## Band gap, electron affinity and ionisation energy across films that contain gallium

We now look at 10 films that contain gallium. Their band gap, electron affinity and ionisation energy, as given below, come from LAK calculations carried out in VASP. Before these calculations, the structures were relaxed with a different method, PBE.

| crystal | crystal structure | film | band gap (eV) | electron affinity (eV) | ionisation energy (eV) |
|---|---|---|---|---|---|
| AlGaIn2As4(010) | Cm | 4.2 Å | 2.08 | 3.42 | 5.497 |
| AlGaO3(100) | C2/m | 11.8 Å | 3.81 | 3.43 | 7.232 |
| CaGaGeH(11-20) | P3m1 | 8.3 Å | 0.82 | 3.48 | 4.302 |
| Al2GaSb2As(11-20) | P3m1 | 4.3 Å | 1.82 | 3.53 | 5.349 |
| Al2GaSb3(11-20) | P3m1 | 8.8 Å | 1.08 | 3.85 | 4.933 |
| AlGaInP3(010) | Cm | 8.0 Å | 1.97 | 3.90 | 5.872 |
| GaP(110) | zinc blende | 11.7 Å | 1.77 | 3.99 | 5.754 |
| GaAlP2(11-20) | R3m | 7.8 Å | 1.96 | 4.05 | 6.010 |
| GaN(110) | zinc blende | 8.0 Å | 1.86 | 4.13 | 5.989 |
| GaInSb2(11-20) | P3m1 | 6.8 Å | 0.73 | 4.27 | 5.006 |

There is a general tendency for the band gap to be larger in crystals whose ionisation energy is higher. Compare GaN(110) with AlGaIn2As4(010). Although the ionisation energy of GaN(110) (5.989 eV) is higher than that of AlGaIn2As4(010) (5.497 eV), the band gap of GaN(110) (1.86 eV) is smaller than that of AlGaIn2As4(010) (2.08 eV).

Averaged over the 3 crystals that contain antimony, the band gap is 1.21 eV, compared with 2.04 eV for the remaining crystals. The band gap ranges from 0.73 eV for GaInSb2(11-20) up to 3.81 eV for AlGaO3(100).